### Crystals of two elements and their calculated elastic constant C13 and density

In the table below are the elastic constant C13 and density of 13 crystals of two elements. These values were not taken from elsewhere but calculated by us with MACE-MPA-0 in MACE.

| crystal | C13 (GPa) | density (g/cm³) |
|---|---|---|
| CuIr (WC type) | 137.93 | 15.893 |
| Al2Ir (I4_1/amd) | 67.87 | 8.649 |
| InAu2 (I4/mmm) | 85.60 | 14.091 |
| Si2Sn (I-4m2) | 57.24 | 3.866 |
| LaC6 (P6_3/mmc) | 71.00 | 4.627 |
| TaNb6 (I4/mmm) | 128.45 | 9.583 |
| SnS2 (I-42d) | 12.76 | 3.404 |
| ZrC (wurtzite) | 102.93 | 5.652 |
| MgNb2 (P6_3/mmc) | 66.65 | 6.339 |
| Al5In2 (R-3m) | 49.69 | 4.413 |
| TaN (NiAs type) | 182.66 | 14.910 |
| NbP (WC type) | 134.39 | 6.638 |
| W4Mo3 (I4mm) | 154.70 | 14.926 |

The elastic constant C13 ranges from 12.76 GPa for SnS2 up to 182.66 GPa for TaN. In most cases, the crystals whose elastic constant C13 is higher are also those whose density is higher. Against this trend, ZrC combines a higher elastic constant C13 than Al2Ir (102.93 GPa versus 67.87 GPa) with a density that is lower (5.652 g/cm³ versus 8.649 g/cm³).